Calculated density and volume per atom for crystals of space group I4_1md

Calculated density and volume per atom for 6 crystals of space group I4_1md. Method PET-OMAD-S+D3(BJ), program UPET. Note on mean atomic mass: derived from the formula only.

| crystal | density (g/cm³) | mean atomic mass (u) | volume per atom (Å³) |
|---|---|---|---|
| NbAs | 8.412 | 83.91 | 16.57 |
| NbP | 6.843 | 61.94 | 15.03 |
| TaP | 11.747 | 105.96 | 14.98 |
| ZrTiO4 | 4.965 | 33.85 | 11.32 |
| NbN | 8.516 | 53.46 | 10.42 |
| HfSiO4 | 7.501 | 45.10 | 9.98 |

Where the volume per atom is larger, the mean atomic mass is mostly higher too. NbAs and TaP go against the trend. Volume per atom: 16.57 Å³ and 14.98 Å³. Mean atomic mass: 83.91 u and 105.96 u, so the mean atomic mass of NbAs is lower. Replacing one element down its group raises the volume per atom each time: NbN 10.42 Å³, NbP 15.03 Å³, NbAs 16.57 Å³.